## Density, effective electron mass, formation energy and volume per atom in a set of crystals of space group C2/m that contain nitrogen

Listed here are 14 crystals of space group C2/m that contain nitrogen with their density, effective electron mass, formation energy and volume per atom, calculated at the PBEsol level using SIESTA.

| crystal | density (g/cm³) | electron mass (mₑ) | formation energy (eV/atom) | volume per atom (Å³) |
|---|---|---|---|---|
| YSc6InN8 | 5.135 | 0.248 | -2.008 | 11.83 |
| Y2ScGaN4 | 5.744 | 0.267 | -1.605 | 12.59 |
| Sc6AlInN8 | 4.897 | 0.272 | -1.882 | 11.10 |
| ZrSi4GeN8 | 4.782 | 0.327 | -0.989 | 9.63 |
| Y2ScInN4 | 6.185 | 0.329 | -1.605 | 13.21 |
| Al3InN4 | 5.475 | 0.332 | -1.026 | 9.55 |
| Sc4AlInN6 | 5.093 | 0.388 | -1.750 | 11.02 |
| LaSc4InN6 | 5.633 | 0.428 | -1.725 | 12.71 |
| TaAlN2O | 7.146 | 0.461 | -1.695 | 11.71 |
| Sc3InN4 | 5.468 | 0.476 | -1.730 | 11.61 |
| Sr2SiCN4 | 3.199 | 0.576 | -0.873 | 17.61 |
| Ca2MgC3N6 | 2.367 | 0.625 | -0.965 | 13.12 |
| CdHg2C3N6 | 6.395 | 0.652 | 0.226 | 13.71 |
| Cd2HgC3N6 | 5.620 | 0.769 | 0.113 | 13.43 |

A larger effective electron mass usually goes together with a higher formation energy in this table. Sc3InN4 does not fit this tendency: its effective electron mass is larger than that of ZrSi4GeN8 (0.476 mₑ against 0.327 mₑ), yet its formation energy is lower (-1.730 eV/atom against -0.989 eV/atom). Crystals that contain carbon, of which there are 4, average -0.375 eV/atom in formation energy, while the others average -1.601 eV/atom.